# Calculated band gaps for crystals that contain yttrium

Calculated with WC in SIESTA, the band gaps of 10 crystals that contain yttrium are collected in the table below. Structures used here come from an earlier relaxation with r2SCAN. The mean atomic mass is not a calculated result but follows from the formula.

```
crystal                   mean atomic mass (u)  band gap (eV)
Y5ScAs3Te3 (Cm)                             91          0.000
YScAsTe (Cm)                                84          0.000
Y2AsTe (R-3m)                               95          0.000
Y3Sc2InAs6 (P3m1)                           77          0.000
Y5InN6 (P2/m)                               54          0.554
Ba2YTaO6 (P4/mmm)                           64          0.598
YScO3 (cubic perovskite)                    36          2.353
LaYO3 (R32)                                 55          3.834
LaLuY2O6 (Pm)                               59          3.861
YSc2AlSi4O14 (C2)                           25          4.119
```

As a rule, a higher mean atomic mass goes with a smaller band gap in this table, though not in every case. LaLuY2O6 and Y5InN6 go against this tendency. The mean atomic mass of LaLuY2O6 is higher (59 u against 54 u), but its band gap is larger (3.861 eV against 0.554 eV). Of the crystals in the table, 5 contain oxygen. Their mean band gap is 2.953 eV, while the remaining ones average 0.111 eV.